Crystals of space group P-31m: density, mean nearest-neighbour distance and lattice parameter c

Calculations with rev-vdW-DF2 in Quantum ESPRESSO provide the density, mean nearest-neighbour distance and lattice parameter c of 9 crystals of space group P-31m, which are given in the table below.

```
crystal   density (g/cm³)  mean nearest-neighbour distance (Å)   c (Å)
SnCl3               3.381                                 2.66  5.8751
Zr2PtS6             4.834                                 2.47  5.9739
HfCl3               5.012                                 2.51  6.0166
ZrHf2S6             5.297                                 2.55  5.8460
InSiTe3             5.582                                 2.59  7.1288
GeSn2Se6            5.699                                 2.64  6.1264
InGeTe3             5.937                                 2.66  7.1236
SiBiTe3             6.125                                 2.63  7.2363
GeBiTe3             6.491                                 2.69  7.1822
```

As the density increases, the lattice parameter c mostly increases too. Not every pair follows this pattern. For ZrHf2S6 the density is 5.297 g/cm³ and for Zr2PtS6 it is 4.834 g/cm³, so ZrHf2S6 has the higher density, yet the lattice parameter c of ZrHf2S6, 5.8460 Å, is smaller than the 5.9739 Å of Zr2PtS6. Separating the 4 crystals that contain tellurium from the others gives mean lattice parameters c of 7.1677 Å and 5.9676 Å, respectively.